Below are 15 point defects in crystals that contain indium with their maximum shift of a host atom, outward shift of the neighbours and defect formation energy. All values were calculated with r2SCAN using the unnamed code.

```json
[
  {"crystal": "In5As2P2N", "crystal structure": "R3m", "defect": "In vacancy (site 2 of 5), cell of 29 atoms", "max. shift of a host atom (Å)": 0.818, "mean outward shift of neighbours (Å)": 0.522, "defect formation energy (eV)": 2.870},
  {"crystal": "In7Sb2As5", "crystal structure": "Immm", "defect": "As vacancy (site 1 of 3), cell of 27 atoms", "max. shift of a host atom (Å)": 0.265, "mean outward shift of neighbours (Å)": 0.224, "defect formation energy (eV)": 0.061},
  {"crystal": "Al2GaInN4", "crystal structure": "P-42m", "defect": "In-on-Al antisite, cell of 32 atoms", "max. shift of a host atom (Å)": 0.213, "mean outward shift of neighbours (Å)": 0.213, "defect formation energy (eV)": 3.225},
  {"crystal": "GaIn5Sb2P4", "crystal structure": "C222", "defect": "Sb-on-P antisite, cell of 24 atoms", "max. shift of a host atom (Å)": 0.211, "mean outward shift of neighbours (Å)": 0.177, "defect formation energy (eV)": 0.464},
  {"crystal": "In3Sb2As", "crystal structure": "Imm2", "defect": "Sb-on-As antisite, cell of 30 atoms", "max. shift of a host atom (Å)": 0.149, "mean outward shift of neighbours (Å)": 0.141, "defect formation energy (eV)": 0.297},
  {"crystal": "InHO2", "crystal structure": "Pmn2_1", "defect": "O vacancy (site 2 of 2), cell of 31 atoms", "max. shift of a host atom (Å)": 0.136, "mean outward shift of neighbours (Å)": 0.043, "defect formation energy (eV)": 4.468},
  {"crystal": "Ga2In3As3P2", "crystal structure": "R3m", "defect": "P-on-Ga antisite (next to 4 As), cell of 30 atoms", "max. shift of a host atom (Å)": 0.090, "mean outward shift of neighbours (Å)": 0.038, "defect formation energy (eV)": 2.651},
  {"crystal": "In2SnTe", "crystal structure": "I-42d", "defect": "In-on-Sn antisite, cell of 32 atoms", "max. shift of a host atom (Å)": 0.045, "mean outward shift of neighbours (Å)": -0.009, "defect formation energy (eV)": 0.625},
  {"crystal": "GaInAs2", "crystal structure": "R3m", "defect": "As-on-In antisite, cell of 28 atoms", "max. shift of a host atom (Å)": 0.120, "mean outward shift of neighbours (Å)": -0.009, "defect formation energy (eV)": 1.947},
  {"crystal": "Ga2InP3", "crystal structure": "I-4m2", "defect": "Ga vacancy, cell of 29 atoms", "max. shift of a host atom (Å)": 0.192, "mean outward shift of neighbours (Å)": -0.121, "defect formation energy (eV)": 4.909},
  {"crystal": "AlIn5Sb6", "crystal structure": "Pmm2", "defect": "Al-on-In antisite (site 2 of 3), cell of 24 atoms", "max. shift of a host atom (Å)": 0.126, "mean outward shift of neighbours (Å)": -0.123, "defect formation energy (eV)": 0.005},
  {"crystal": "Ga4In3Sb6As", "crystal structure": "Cm", "defect": "Ga-on-In antisite (site 3 of 3), cell of 28 atoms", "max. shift of a host atom (Å)": 0.149, "mean outward shift of neighbours (Å)": -0.134, "defect formation energy (eV)": -0.029},
  {"crystal": "Y3Sc2InP6", "crystal structure": "P3m1", "defect": "P-on-Y antisite (site 3 of 3), cell of 48 atoms", "max. shift of a host atom (Å)": 0.255, "mean outward shift of neighbours (Å)": -0.135, "defect formation energy (eV)": 5.265},
  {"crystal": "In4SbPN2", "crystal structure": "Cm", "defect": "N vacancy (site 1 of 2), cell of 31 atoms", "max. shift of a host atom (Å)": 1.620, "mean outward shift of neighbours (Å)": -0.166, "defect formation energy (eV)": -1.148},
  {"crystal": "InCu7O4", "crystal structure": "C2/m", "defect": "O vacancy (3-fold site), cell of 23 atoms", "max. shift of a host atom (Å)": 0.545, "mean outward shift of neighbours (Å)": -0.237, "defect formation energy (eV)": 2.522}
]
```

The maximum shift of a host atom ranges from 0.045 Å for the In-on-Sn antisite in In2SnTe up to 1.620 Å for the N vacancy in In4SbPN2. In this table, the outward shift of the neighbours and the maximum shift of a host atom don't seem to be related in any clear way. The mean maximum shift of a host atom is 0.884 Å across the 3 crystals that contain nitrogen, compared with 0.190 Å across the others.

Each defect is neutral, and its energy assumes atoms are exchanged with the pure elements.